## Change in volume per atom and distance to the site's neighbours for a set of point defects in crystals that contain antimony

Below are change in volume per atom and distance to the site's neighbours for 11 point defects in crystals that contain antimony. These are calculated values, obtained with LDA in CP2K.

```
crystal,crystal structure,defect,change in volume (%),mean distance to neighbours (Å)
AlGa3Sb2As2,Pmm2,12.5% Ge,0.01,2.4232
CuSbS2,Pnma,6.25% I,3.06,2.6224
InAlSb2,R3m,"Ge-doped, −1% biaxial strain in the (0001) plane, cell of 28 atoms",0.23,2.6752
GaIn2Sb2As,Imm2,25% Cd,-1.39,2.7154
Al5GaSb6,Cm,8.33% Te,0.76,2.7308
Sb4Te5Se,P2/m,12.5% Si,-3.15,2.8194
InSb,I-4m2,"12.5% Pb, +1.5% biaxial strain in the (001) plane",1.50,2.9087
GeSb2Te3S,R3m,"Cl-doped, cell of 28 atoms",1.24,2.9403
SnSb2Te2Se2,R-3m,"Bi-doped, cell of 28 atoms",0.76,2.9430
Sb2Te3,R-3m,"16.7% Bi, +3% biaxial strain in the (0001) plane",-1.74,2.9931
Sb2Te2S,R3m,"12.5% Bi, +1.2% biaxial strain in the (0001) plane",-0.87,3.1182
```

The change in volume per atom does not follow the distance to the site's neighbours in any clear way in these data.